Each row gives work function and surface energy for one of 13 films with (110) faces that contain gallium. The values come from PBEsol calculations in GPAW 26.7.0.

```json
[
  {"crystal": "Ga3Co2Ir(110)", "crystal structure": "P4/mmm", "film": "6.2 Å", "work function (eV)": 5.0, "surface energy (J/m²)": 1.7},
  {"crystal": "GaPt(110)", "crystal structure": "P2_13", "film": "10.4 Å", "work function (eV)": 4.7, "surface energy (J/m²)": 1.5},
  {"crystal": "GaSb(110)", "crystal structure": "zinc blende", "film": "6.5 Å", "work function (eV)": 4.7, "surface energy (J/m²)": 0.6},
  {"crystal": "AlGaAu(110)", "crystal structure": "half-Heusler", "film": "6.4 Å", "work function (eV)": 4.6, "surface energy (J/m²)": 1.1},
  {"crystal": "GaSnTe2(110)", "crystal structure": "P4/mmm", "film": "15.2 Å", "work function (eV)": 4.6, "surface energy (J/m²)": 0.2},
  {"crystal": "TiMnGa2(110)", "crystal structure": "Pmmm", "film": "8.8 Å", "work function (eV)": 4.5, "surface energy (J/m²)": 1.5},
  {"crystal": "GaInPt(110)", "crystal structure": "half-Heusler", "film": "8.7 Å", "work function (eV)": 4.4, "surface energy (J/m²)": 1.0},
  {"crystal": "LiGa2Ir(110)", "crystal structure": "Heusler", "film": "6.4 Å", "work function (eV)": 4.4, "surface energy (J/m²)": 1.2},
  {"crystal": "LiGaPd2(110)", "crystal structure": "Heusler", "film": "4.2 Å", "work function (eV)": 4.2, "surface energy (J/m²)": 1.2},
  {"crystal": "ScTaAlGa(110)", "crystal structure": "Pmm2", "film": "7.1 Å", "work function (eV)": 4.1, "surface energy (J/m²)": 1.6},
  {"crystal": "TiGa(110)", "crystal structure": "P4/mmm", "film": "9.8 Å", "work function (eV)": 4.1, "surface energy (J/m²)": 1.6},
  {"crystal": "Lu2MgGa(110)", "crystal structure": "Heusler", "film": "7.5 Å", "work function (eV)": 3.9, "surface energy (J/m²)": 1.1},
  {"crystal": "Li2GaAu(110)", "crystal structure": "F-43m", "film": "6.5 Å", "work function (eV)": 3.8, "surface energy (J/m²)": 1.0}
]
```

For Ga3Co2Ir(110) the surface energy is 1.7 J/m², the highest value here. For GaSnTe2(110) it is 0.2 J/m², the lowest value. No clear link between the work function and the surface energy is seen here.